Point defects in crystals that contain tin and their calculated change in volume per atom and distance to the site's neighbours

The table lists the change in volume per atom and distance to the site's neighbours of 9 point defects in crystals that contain tin. All values were calculated with MACE-MPA-0 in MACE.

```
crystal     crystal structure                      defect  change in volume (%)  mean distance to neighbours (Å)
Sn4Se3S5                  R3m                    12.5% Ga                 −1.50                            2.555
Sn5C3                   P-43m                    8.33% Si                  2.84                            2.646
SnAs                rock salt                    6.25% Sb                  1.47                            2.979
Ni4CuAuSn2               R-3m                    6.25% Co                  0.00                            2.833
Ge7Sn                    P3m1  Sb-doped, cell of 32 atoms                  1.46                            2.651
Cs2SnI6                 Fm-3m  Cl-doped, cell of 36 atoms                 −0.91                            2.509
Si5Sn                    P2/m  In-doped, cell of 24 atoms                  0.01                            2.613
Ba3SnO                  Pm-3m   N-doped, cell of 40 atoms                  0.59                            2.694
Ba2TiSnO6               Fm-3m  Sb-doped, cell of 40 atoms                  1.64                            2.012
```

Of the crystals listed, Sn5C3 with 8.33% Si has the largest change in volume per atom, at 2.84 %. The smallest change in volume per atom belongs to Sn4Se3S5 with 12.5% Ga, at −1.50 %. The distance to the site's neighbours varies without a clear dependence on the change in volume per atom.